## Computed Fermi velocity and density of states near the Fermi level for crystals that contain palladium

This brief covers 10 crystals that contain palladium. Their Fermi velocity and density of states near the Fermi level, as listed in the table, were calculated with LDA in PySCF. The geometries were not optimised in these runs but taken from relaxations performed with PBEsol. The values of mean atomic mass derive from the composition, not from the calculations.

| crystal | structure | mean atomic mass (u) | mean Fermi velocity (×10⁵ m/s) | DOS within 0.2 eV of the Fermi level (states/eV per atom) |
|---|---|---|---|---|
| AuPdSn2 | P-3m1 | 135.20 | 9.850 | 0.34 |
| PdSe | rock salt | 92.70 | 9.617 | 0.56 |
| AgAuPdSn | P3m1 | 132.49 | 7.772 | 0.43 |
| CuAuPdSn | P3m1 | 121.41 | 7.499 | 0.44 |
| PdSe | NiAs type | 92.70 | 4.877 | 0.46 |
| ScPd3 | Cu3Au type | 91.05 | 3.677 | 0.67 |
| PdS | NiAs type | 69.24 | 3.611 | 0.50 |
| FePd | P-3m1 | 81.13 | 2.935 | 1.04 |
| FePd | CsCl type | 81.13 | 2.653 | 1.50 |
| NiPd | P-3m1 | 82.56 | 2.079 | 1.95 |

The highest density of states near the Fermi level in the table belongs to NiPd (1.95 states/eV per atom). The lowest belongs to AuPdSn2 (0.34 states/eV per atom). The table shows density of states near the Fermi level and Fermi velocity moving in opposite directions: where the density of states near the Fermi level is higher, the Fermi velocity is mostly lower. PdSe (rock salt) and CuAuPdSn run against this tendency. The density of states near the Fermi level of PdSe (rock salt) is higher (0.56 states/eV per atom against 0.44 states/eV per atom), yet its Fermi velocity is higher (9.617 ×10⁵ m/s against 7.499 ×10⁵ m/s). Of the crystals listed, 3 contain tin. Their mean density of states near the Fermi level is 0.40 states/eV per atom, while that of the others is 0.95 states/eV per atom.